For 8 point defects in crystals that contain potassium, the distance to the site's neighbours, substitution energy and change in volume per atom given below were calculated at the SevenNet-0 level using SevenNet.

```
crystal	crystal structure	defect	mean distance to neighbours (Å)	substitution energy (eV)	change in volume (%)
KNaTa2O6	P4/mmm	Cl-doped, cell of 40 atoms	2.458	3.06	5.4
K4HgP2	R-3m	Sr-doped, cell of 28 atoms	3.618	-0.79	-2.1
K3Ta2NbO9	P4/mmm	F-doped, cell of 60 atoms	2.222	-0.80	0.5
K2TaNbO6	Pmm2	Hf-doped, cell of 40 atoms	2.097	-0.26	1.0
K2NaInP2	C2/c	Mg-doped, cell of 24 atoms	2.676	-0.57	-1.3
KBe2BO3F2	R32	Ge-doped, cell of 36 atoms	1.773	4.01	3.0
KMgH3	cubic perovskite	Ba-doped, cell of 40 atoms	2.769	-1.10	0.2
KFe2As2	I4/mmm	Pt-doped, cell of 25 atoms	2.585	-0.61	1.3
```

Crystals with a larger change in volume per atom tend to have a smaller distance to the site's neighbours. The tendency does not hold for Cl-doped KNaTa2O6 compared with Hf-doped K2TaNbO6. Although the change in volume per atom of Cl-doped KNaTa2O6 is larger, 5.4 % as opposed to 1.0 %, its distance to the site's neighbours of 2.458 Å is larger than the 2.097 Å of Hf-doped K2TaNbO6.

The comparison of Pt-doped KFe2As2 with F-doped K3Ta2NbO9 yields a further exception. Of the two, Pt-doped KFe2As2 has the larger change in volume per atom, 1.3 % as opposed to 0.5 %. Its distance to the site's neighbours, however, is larger: 2.585 Å for Pt-doped KFe2As2 against 2.222 Å for F-doped K3Ta2NbO9. The largest distance to the site's neighbours in the table belongs to Sr-doped K4HgP2 (3.618 Å). The smallest belongs to Ge-doped KBe2BO3F2 (1.773 Å). Of the crystals listed, 4 contain oxygen. Their mean distance to the site's neighbours is 2.138 Å, while that of the others is 2.912 Å. Only neutral defects are treated here, and the energies assume exchange of atoms with the pure elements.